10 crystals that contain tungsten, each with its longitudinal speed of sound, density, Debye temperature and Poisson's ratio. The numbers come from my r2SCAN calculations in VASP.

```
crystal	longitudinal speed of sound (km/s)	density (g/cm³)	elastic Debye temperature (K)	Poisson's ratio
Au7W (Fm-3m)	3.263	18.697	130.89	0.448
TaW (Cmmm)	4.431	17.977	263.54	0.370
NbW2 (cubic Laves)	5.031	14.595	309.14	0.353
TaFe2W (Heusler)	4.820	14.145	320.41	0.352
HfW (Cmmm)	4.071	16.548	249.26	0.350
W2S5O (I4/mmm)	6.043	4.921	362.50	0.323
LuWO4 (Cmmm)	5.872	9.261	430.53	0.322
WS2O (P4/mmm)	6.576	5.267	431.08	0.291
WSO2 (P4/mmm)	7.226	6.039	518.17	0.276
WO3 (R-3c)	4.473	7.324	426.34	0.033
```

Of all entries, WSO2 has the highest longitudinal speed of sound (7.226 km/s) and Au7W the lowest (3.263 km/s). The Debye temperature and the longitudinal speed of sound tend to rise together in this table. One exception: WO3 has a higher Debye temperature than NbW2, 426.34 K against 309.14 K, but its longitudinal speed of sound is lower, 4.473 km/s against 5.031 km/s. 3 crystals contain sulfur. Their longitudinal speed of sound averages 6.615 km/s, against 4.566 km/s for the remaining ones.